We calculated the band gaps for 9 crystals that contain lutetium with SCAN in VASP 6.6.1. The results are given in the table. All crystal structures had been relaxed beforehand with PBE. We obtained the mean atomic mass from the formula of each crystal, not from the calculations.

| crystal | structure | mean atomic mass (u) | band gap (eV) |
|---|---|---|---|
| LuTe | NiAs type | 151 | 0.000 |
| LuCo2SiGe | I4mm | 79 | 0.000 |
| LuYIr6B3C | P-6m2 | 122 | 0.000 |
| LuRh2As2 | P4/nmm | 106 | 0.000 |
| CsLuMn2O6 | P-6m2 | 51 | 0.554 |
| LuAl2BiO6 | P4/mmm | 53 | 3.023 |
| LaLu2BiO6 | Pm | 79 | 3.371 |
| LaLuTa2O8 | C2 | 67 | 4.418 |
| LuAlO3 | I4/mcm | 50 | 4.534 |

The table showed a tendency for the band gap to be smaller in crystals whose mean atomic mass was higher. This did not hold for LaLu2BiO6 and CsLuMn2O6. Although the mean atomic mass was higher for LaLu2BiO6 (79 u) than for CsLuMn2O6 (51 u), the band gap of LaLu2BiO6 (3.371 eV) was larger than that of CsLuMn2O6 (0.554 eV). For the 5 entries that contain oxygen, the mean band gap came to 3.180 eV, whereas the other entries gave 0.000 eV.